Below are 8 crystals that contain aluminium with their minimum direct gap and mean nearest-neighbour distance. All values were calculated in VASP at the optPBE-vdW level.

| crystal | minimum direct gap (eV) | mean nearest-neighbour distance (Å) |
|---|---|---|
| AlB2N3 (P3m1) | 4.4 | 1.6022 |
| Al2BAs3 (Imm2) | 1.1 | 2.2469 |
| AlS (P6_3/mmc) | 2.5 | 2.3334 |
| Al5InP6 (C222) | 1.8 | 2.4036 |
| Zn2AlAgTe4 (I-42m) | 0.9 | 2.6896 |
| AlAgTe2 (I-42d) | 1.0 | 2.7066 |
| NaZn2AlTe4 (I-42m) | 1.1 | 2.7115 |
| Al5InSb6 (C222) | 0.8 | 2.7195 |

The largest minimum direct gap in the table is that of AlB2N3 (4.4 eV), the smallest that of Al5InSb6 (0.8 eV). The minimum direct gap broadly runs against the mean nearest-neighbour distance: a larger mean nearest-neighbour distance usually comes with a smaller minimum direct gap. Compare NaZn2AlTe4 with Zn2AlAgTe4: NaZn2AlTe4 has the larger mean nearest-neighbour distance (2.7115 Å against 2.6896 Å) but the larger minimum direct gap (1.1 eV against 0.9 eV). Averaged over the 3 crystals that contain tellurium, the minimum direct gap is 1.0 eV. The remaining crystals average 2.1 eV.